The table below lists the bulk modulus, shear modulus and mean nearest-neighbour distance of 15 crystals that contain barium, all calculated with MACE-MPA-0 in MACE 0.3.16.

| crystal | structure | bulk modulus (GPa) | shear modulus (GPa) | mean nearest-neighbour distance (Å) |
|---|---|---|---|---|
| BaHfS2 | R3m | 50 | 7 | 2.59 |
| BaCaO2 | P-6m2 | 80 | 16 | 2.57 |
| BaLi2GeSe4 | I-42m | 32 | 17 | 2.57 |
| BaBe2As2 | I4/mmm | 71 | 33 | 2.57 |
| BaNi2AsP | Cmmm | 64 | 29 | 2.48 |
| Ba3HfPb2O9 | P4/mmm | 118 | 65 | 2.31 |
| Ba2ZrHfN4 | P4mm | 107 | 37 | 2.27 |
| BaSrHf2O6 | Fm-3m | 162 | 99 | 2.26 |
| Ba2YNbO6 | P4/mmm | 122 | 65 | 2.25 |
| BaLa2ZrO6 | P2_1/c | 87 | 39 | 2.23 |
| Ba4TiNbSn2O12 | I4/mmm | 129 | 86 | 2.22 |
| BaCaZr2O6 | Cmcm | 148 | 78 | 2.22 |
| Ba2LaNbO6 | C2/m | 119 | 43 | 2.21 |
| Ba2HfTiO6 | P4/mmm | 163 | 99 | 2.20 |
| Ba2CaGe4PbO12 | I4/mmm | 158 | 94 | 2.10 |

The mean nearest-neighbour distance spans from 2.10 Å for Ba2CaGe4PbO12 up to 2.59 Å for BaHfS2. If we compare the mean nearest-neighbour distance with the bulk modulus, the one generally rises as the other falls, though not in every case. The tendency does not always hold. For BaSrHf2O6 the mean nearest-neighbour distance is 2.26 Å, for Ba2LaNbO6 it is 2.21 Å. The bulk modulus of BaSrHf2O6 is 162 GPa, which is higher than the 119 GPa of Ba2LaNbO6. Ba2ZrHfN4 and BaSrHf2O6 have nearly the same mean nearest-neighbour distance, 2.27 Å and 2.26 Å, yet their bulk moduli differ clearly: 107 GPa against 162 GPa.